## Mean nearest-neighbour distance and density of states near the Fermi level for a set of crystals that contain antimony

This table collects calculated mean nearest-neighbour distance and density of states near the Fermi level for 14 crystals that contain antimony. The calculations were carried out in GPAW with PBE.

| crystal | mean nearest-neighbour distance (Å) | DOS within 0.2 eV of the Fermi level (states/eV per atom) |
|---|---|---|
| Mn2Sb (P4/nmm) | 2.6930 | 0.91 |
| GaInSb2 (R-3m) | 2.9397 | 0.60 |
| PbSb (WC type) | 3.4116 | 0.58 |
| InAuSb2 (P3m1) | 2.7422 | 0.57 |
| NaPdPtSb (P3m1) | 2.7296 | 0.54 |
| InAu2Sb3 (Imm2) | 2.7432 | 0.47 |
| SrHfCu2Sb4 (P4mm) | 2.8876 | 0.38 |
| Mo2SbS2 (P2_1/m) | 2.4655 | 0.35 |
| SnSb7 (R3m) | 2.9263 | 0.33 |
| LaCuSb2 (P4/nmm) | 2.9418 | 0.32 |
| MnNiSb (half-Heusler) | 2.5554 | 0.25 |
| LiAg2Sb (Heusler) | 2.9303 | 0.12 |
| Ga2SbP (P3m1) | 2.4820 | 0.05 |
| BaCaCd4Sb4 (P2/m) | 2.9931 | 0.03 |

PbSb comes out with the largest mean nearest-neighbour distance in the table, 3.4116 Å, whilst Mo2SbS2 has the smallest mean nearest-neighbour distance, 2.4655 Å. For these crystals, the density of states near the Fermi level and the mean nearest-neighbour distance seem to vary independently of each other.